### Crystals of space group P3m1 that contain antimony: shear modulus, minimum optical phonon frequency and lattice parameter a

Below are 11 crystals of space group P3m1 that contain antimony. For each one the table gives the shear modulus, minimum optical phonon frequency and lattice parameter a, as calculated with r2SCAN in VASP 6.6.1.

```
crystal,shear modulus (GPa),min. optical phonon at Γ (cm⁻¹),a (Å)
Al2InSb3,29,38.35,4.4575
AlGa2Sb3,33,39.16,4.3516
AlInSbAs,30,46.41,4.3033
AlInSbP,32,52.67,4.2614
Ga2SbAs,38,46.78,4.1627
Ga3SbAs2,41,48.54,4.1228
Ga2InSbP2,38,42.39,4.0966
Al3SbAsP,42,59.09,4.0794
Al4SbAs2P,41,48.68,4.0535
Al2GaSbP2,44,60.08,4.0245
InBSbN,50,67.65,3.6207
```

At the top end of the shear modulus range sits InBSbN with 50 GPa, and at the bottom end sits Al2InSb3 with 29 GPa. Crystals with a higher shear modulus tend to have a smaller lattice parameter a, though there are exceptions.

Exceptions exist. For AlGa2Sb3, the shear modulus is 33 GPa and the lattice parameter a 4.3516 Å, for AlInSbAs they are 30 GPa and 4.3033 Å, so the shear modulus of AlGa2Sb3 is higher while its lattice parameter a is larger. On average, the shear modulus is 36 GPa for the 7 crystals that contain aluminium, and 42 GPa for the others.